Calculated values of mean nearest-neighbour distance and surface energy across films with (10-11) faces

This table collects the calculated mean nearest-neighbour distance and surface energy of 7 films with (10-11) faces. The chgnet package serves for all calculations, which use CHGNet 0.3.0.

```
crystal       crystal structure   film  mean nearest-neighbour distance (Å)  surface energy (J/m²)
B(10-11)                   R-3m  8.0 Å                                1.705                  1.101
Zn(10-11)                   hcp  8.3 Å                                2.664                  0.363
TiO2(10-11)              P6_222  7.8 Å                                1.824                  0.282
Ni(10-11)                   hcp  5.6 Å                                2.444                  1.925
Mg3Cd(10-11)           P6_3/mmc  3.7 Å                                3.051                  0.463
Ag(10-11)              P6_3/mmc  9.0 Å                                2.887                  0.541
AlCo(10-11)                R-3m  4.7 Å                                2.423                  1.072
```

Of all entries, Mg3Cd(10-11) shows the largest mean nearest-neighbour distance, at 3.051 Å, while B(10-11) shows the smallest mean nearest-neighbour distance, at 1.705 Å. The entries do not reveal a consistent dependence of the mean nearest-neighbour distance on the surface energy.